The values below are lattice parameter a and density of 8 crystals with the cubic perovskite structure, computed with revPBE as implemented in VASP 6.6.1. Values of mean atomic mass follow from each formula and are not outputs of the calculations.

```json
[
  {"crystal": "GdVH3", "mean atomic mass (u)": 42, "a (Å)": 3.70, "density (g/cm³)": 6.9},
  {"crystal": "SrVO3", "mean atomic mass (u)": 37, "a (Å)": 3.90, "density (g/cm³)": 5.3},
  {"crystal": "KTaO3", "mean atomic mass (u)": 54, "a (Å)": 4.05, "density (g/cm³)": 6.7},
  {"crystal": "KFeF3", "mean atomic mass (u)": 30, "a (Å)": 4.22, "density (g/cm³)": 3.4},
  {"crystal": "BaZrO3", "mean atomic mass (u)": 55, "a (Å)": 4.26, "density (g/cm³)": 5.9},
  {"crystal": "CsCaF3", "mean atomic mass (u)": 46, "a (Å)": 4.66, "density (g/cm³)": 3.8},
  {"crystal": "CsPbCl3", "mean atomic mass (u)": 89, "a (Å)": 5.83, "density (g/cm³)": 3.7},
  {"crystal": "CsSnI3", "mean atomic mass (u)": 126, "a (Å)": 6.39, "density (g/cm³)": 4.0}
]
```

The lattice parameter a generally follows the mean atomic mass: a higher mean atomic mass mostly comes with a larger lattice parameter a. Against this tendency, GdVH3 combines a higher mean atomic mass than KFeF3 (42 u against 30 u) with a lattice parameter a that is smaller (3.70 Å against 4.22 Å). The 3 crystals that contain caesium have a mean lattice parameter a of 5.63 Å, the others a mean of 4.03 Å.